This report covers 9 crystals that contain chromium. Their volume per atom and density were obtained from PBE calculations carried out with VASP. The mean atomic mass is included for reference and is simply worked out from the formula of each crystal.

| crystal | mean atomic mass (u) | volume per atom (Å³) | density (g/cm³) |
|---|---|---|---|
| NaCr (CsCl type) | 37 | 25.0 | 2.5 |
| CrB3 (I4/mmm) | 21 | 7.1 | 4.9 |
| Cr3As2 (R-3m) | 61 | 21.0 | 4.8 |
| ZrCrSb3 (cubic perovskite) | 102 | 33.8 | 5.0 |
| Cr3RhB (Pm-3m) | 54 | 11.7 | 7.7 |
| CrF (P4/mmm) | 35 | 13.6 | 4.3 |
| CrO2 (P4_2/mnm) | 28 | 9.6 | 4.8 |
| Cr2MoGe6 (Immm) | 71 | 14.5 | 8.1 |
| CsCr (CsCl type) | 92 | 49.1 | 3.1 |

Most crystals with a larger volume per atom also show a higher mean atomic mass, but this holds as a tendency rather than a rule. An example that breaks the trend is NaCr, which has a larger volume per atom than Cr2MoGe6 (25.0 Å³ and 14.5 Å³) but a mean atomic mass that is lower (37 u and 71 u). In the volume per atom column the two ends are CsCr and CrB3: CsCr has the largest volume per atom with 49.1 Å³, and CrB3 the smallest volume per atom with 7.1 Å³.